**Crystals that contain vanadium: Fermi velocity and degree of spin polarisation near the Fermi level**

Below are the calculated Fermi velocity and degree of spin polarisation near the Fermi level of 7 crystals that contain vanadium. The calculations used PBEsol as implemented in FLEUR. The geometries of the crystals come from an earlier relaxation with PBE. The mean atomic mass depends only on the formula of a crystal and is therefore not part of the calculated results.

```
crystal    structure  mean Fermi velocity (×10⁵ m/s)  degree of spin polarisation (%)  mean atomic mass (u)
VN       zinc blende                             2.4                             17.8                 32.47
ZrVN2         P4/mmm                             3.7                             44.4                 42.55
NbVN2         P4/mmm                             4.6                             22.1                 42.97
VCdN2           R-3m                             2.0                             59.8                 47.84
TiVMnCo         P4mm                             2.2                             45.3                 53.17
HfVN2         P4/mmm                             3.7                             45.4                 64.36
VMoTe2         P-3m1                             2.8                             81.9                100.52
```

Among these crystals, VMoTe2 has the highest degree of spin polarisation near the Fermi level, 81.9 %, and VN has the lowest, 17.8 %. On the whole, degree of spin polarisation near the Fermi level and mean atomic mass rise together in this table: where the degree of spin polarisation near the Fermi level is higher, the mean atomic mass is mostly higher too. A departure from this pattern is seen for ZrVN2 and NbVN2. Their degrees of spin polarisation near the Fermi level are 44.4 % and 22.1 %, so ZrVN2 has the higher degree of spin polarisation near the Fermi level, but the mean atomic masses are 42.55 u and 42.97 u, so the mean atomic mass of ZrVN2 is lower.